Table of maximum shift of a host atom, density of states near the Fermi level, defect formation energy and outward shift of the neighbours for silicon vacancies in crystals that contain silicon

Below are 7 silicon vacancies in crystals that contain silicon with their maximum shift of a host atom, density of states near the Fermi level, defect formation energy and outward shift of the neighbours. All values were calculated with PBEsol using VASP.

```
crystal    crystal structure                                      defect  max. shift of a host atom (Å)  DOS within 0.4 eV of the Fermi level (states/eV per atom)  defect formation energy (eV)  mean outward shift of neighbours (Å)
HfTiSi4                 Amm2  Si vacancy (site 2 of 4), cell of 29 atoms                           0.26                                                       0.29                         1.030                                 -0.04
NbSi2                 P6_222                Si vacancy, cell of 26 atoms                           0.09                                                       0.35                         1.948                                 -0.02
MoSiC2                 P-4m2                Si vacancy, cell of 31 atoms                           0.39                                                       0.54                         2.188                                  0.39
PdPtSi                 I-4m2                Si vacancy, cell of 23 atoms                           0.08                                                       0.28                         2.317                                 -0.04
LaIrSi3                 I4mm  Si vacancy (4-fold site), cell of 24 atoms                           0.06                                                       0.36                         2.486                                  0.03
W3MoSi7Ge                 Pm  Si vacancy (site 2 of 7), cell of 23 atoms                           0.16                                                       0.37                         2.928                                 -0.03
Si7Sn                   P3m1  Si vacancy (site 1 of 7), cell of 31 atoms                           0.40                                                       0.17                         3.116                                 -0.09
```

Crystals with a higher density of states near the Fermi level tend to have a larger outward shift of the neighbours as well. The Si vacancy in W3MoSi7Ge doesn't follow this tendency: its density of states near the Fermi level is higher than that of the Si vacancy in NbSi2 (0.37 states/eV per atom against 0.35 states/eV per atom), yet its outward shift of the neighbours is smaller (-0.03 Å against -0.02 Å). The largest outward shift of the neighbours in the table belongs to the Si vacancy in MoSiC2, at 0.39 Å, and the smallest outward shift of the neighbours belongs to the Si vacancy in Si7Sn, at -0.09 Å.

The defect energies are for neutral defects, with atoms taken from or given to the pure elements.